### Band gap, extinction coefficient at 589 nm and formation energy of selected crystals that contain zirconium

Below are 7 crystals that contain zirconium with their band gap, extinction coefficient at 589 nm and formation energy. The values come from PBEsol calculations in GPAW. The mean atomic mass column is obtained from the formula, not from the calculations.

| crystal | structure | band gap (eV) | mean atomic mass (u) | extinction coefficient at 589 nm | formation energy (eV/atom) |
|---|---|---|---|---|---|
| ZrGeO3 | cubic perovskite | 1.40 | 42.4 | 0.3 | -2.106 |
| Zr3HfO8 | I-42m | 4.09 | 48.3 | 0.0 | -3.527 |
| ZrN | rock salt | 0.00 | 52.6 | 3.0 | -1.965 |
| ZrSnPb2O6 | P4/mmm | 2.35 | 72.0 | 0.0 | -1.975 |
| Zr2HfTiN2 | Amm2 | 0.00 | 72.8 | 2.5 | -1.374 |
| Zr2TiTaN2 | Amm2 | 0.00 | 73.2 | 2.7 | -1.299 |
| ZrZnCu2Se4 | I-42m | 0.77 | 74.9 | 1.6 | -0.591 |

Where the extinction coefficient at 589 nm is higher, the band gap is mostly smaller. For the 3 crystals that contain oxygen, the mean extinction coefficient at 589 nm is 0.1. The remaining crystals give 2.5.

Bear in mind that PBEsol usually gives band gaps below the measured values.